Calculations with MACE-MPA-0 in MACE provide the elastic constant C33, Debye temperature and volume per atom of 9 crystals that contain nickel, which are given in the table below.

| crystal | C33 (GPa) | elastic Debye temperature (K) | volume per atom (Å³) |
|---|---|---|---|
| SmGa2FeNi (I-4m2) | 95 | 227 | 17.3 |
| Ni3Ag2 (R-3m) | 212 | 306 | 13.8 |
| LiGaNiCl6 (P-31c) | 82 | 307 | 19.8 |
| Ni2PtSi6 (I4/mmm) | 206 | 314 | 14.5 |
| NiIrSi4 (P4/mmm) | 217 | 332 | 14.5 |
| NiPd (WC type) | 302 | 354 | 13.4 |
| FeCo2Ni (P3m1) | 349 | 416 | 11.3 |
| FeCo2Ni4Pt (P4mm) | 286 | 438 | 11.7 |
| Fe8Co7Ni (P4/mmm) | 277 | 512 | 11.7 |

As the volume per atom increases, the elastic constant C33 mostly decreases. An exception is NiPd. Its volume per atom of 13.4 Å³ exceeds the 11.7 Å³ of Fe8Co7Ni, but its elastic constant C33, 302 GPa, is higher than that of Fe8Co7Ni, 277 GPa. The highest elastic constant C33 is found for FeCo2Ni and the lowest for LiGaNiCl6. For the 3 crystals that contain cobalt, the elastic constant C33 averages 304 GPa, against 186 GPa for the other crystals.

Calculations such as these say nothing about whether each crystal can be made, and some of the crystals exist only on paper.